Results for crystals that contain oxygen: minimum direct gap and effective electron mass

The table lists the minimum direct gap and effective electron mass of 10 crystals that contain oxygen, calculated with LDA in GPAW. These calculations were performed on structures previously relaxed with r2SCAN+D3(BJ).

<table>
<tr><th>crystal</th><th>structure</th><th>minimum direct gap (eV)</th><th>electron mass (mₑ)</th></tr>
<tr><td>NbAuSe2O7</td><td>Cmcm</td><td>0.751</td><td>0.638</td></tr>
<tr><td>H3C8NOF2</td><td>P2_1/c</td><td>0.926</td><td>3.983</td></tr>
<tr><td>ZnSn7O8</td><td>Pmm2</td><td>1.374</td><td>0.379</td></tr>
<tr><td>ZnSn3O4</td><td>Pmm2</td><td>1.708</td><td>0.491</td></tr>
<tr><td>SeO2</td><td>Aea2</td><td>1.853</td><td>1.258</td></tr>
<tr><td>PtO2</td><td>CdI2 type</td><td>1.865</td><td>0.866</td></tr>
<tr><td>MgHfO3</td><td>P4mm</td><td>2.310</td><td>0.398</td></tr>
<tr><td>MgGeO3</td><td>P4mm</td><td>2.569</td><td>0.245</td></tr>
<tr><td>Bi2SeO5</td><td>Aem2</td><td>2.927</td><td>0.574</td></tr>
<tr><td>SO2</td><td>Aea2</td><td>3.168</td><td>2.516</td></tr>
</table>

Of the crystals in the table, H3C8NOF2 had the largest effective electron mass (3.983 mₑ) and MgGeO3 the smallest effective electron mass (0.245 mₑ). The minimum direct gap and the effective electron mass did not show any consistent trend with respect to each other in this set.